### Change in volume per atom, substitution energy and gap between filled and empty levels of point defects in crystals that contain copper

The following table holds 11 point defects in crystals that contain copper. For each of them the change in volume per atom, substitution energy and gap between filled and empty levels were calculated with HSE06, and the program used was the unnamed code.

```
crystal,crystal structure,defect,change in volume (%),substitution energy (eV),gap between filled and empty levels (eV)
Cu2ZnSnSe4,I-4,"Lu-doped, cell of 32 atoms",0.6,-2.163,0.00
InCuTe2,I-42d,"Cd-doped, cell of 32 atoms",2.9,0.695,0.00
CuIrGeS4,Imma,"Al-doped, cell of 28 atoms",-0.1,-1.181,0.00
Cu2GeSe2S,Cmc2_1,"P-doped, cell of 36 atoms",-0.2,0.919,0.00
Cu3AsS4,Pmn2_1,"Hg-doped, cell of 32 atoms",3.0,1.567,0.00
In2CuAsSe2,I-4m2,"Sb-doped, cell of 30 atoms",1.5,1.844,0.00
CuGe2As3,Cc,"Al-doped, cell of 36 atoms",0.2,-0.861,0.00
GaInCuAgSe4,I-4,"Cd-doped, cell of 32 atoms",3.2,0.630,0.00
CuPN2,I-42d,"Pt-doped, cell of 32 atoms",1.7,2.661,1.59
AlCuO2,P6_3/mmc,"As-doped, cell of 32 atoms",4.2,7.731,2.44
YCuO2,R-3m,"S-doped, cell of 52 atoms",1.8,2.792,3.94
```

The substitution energy ranges from -2.163 eV for Lu-doped Cu2ZnSnSe4 up to 7.731 eV for As-doped AlCuO2. On the whole, the substitution energy is higher where the gap between filled and empty levels is larger, although this is a tendency and not a strict rule. S-doped YCuO2 and As-doped AlCuO2 go against this. Although S-doped YCuO2 has the larger gap between filled and empty levels of the two (3.94 eV and 2.44 eV), its substitution energy of 2.792 eV is lower than the 7.731 eV of As-doped AlCuO2. Splitting the table in two, we find a mean substitution energy of -0.374 eV for the 3 crystals that contain germanium and of 1.970 eV for the rest. Each defect is neutral, and its energy assumes that atoms are exchanged with the pure elements.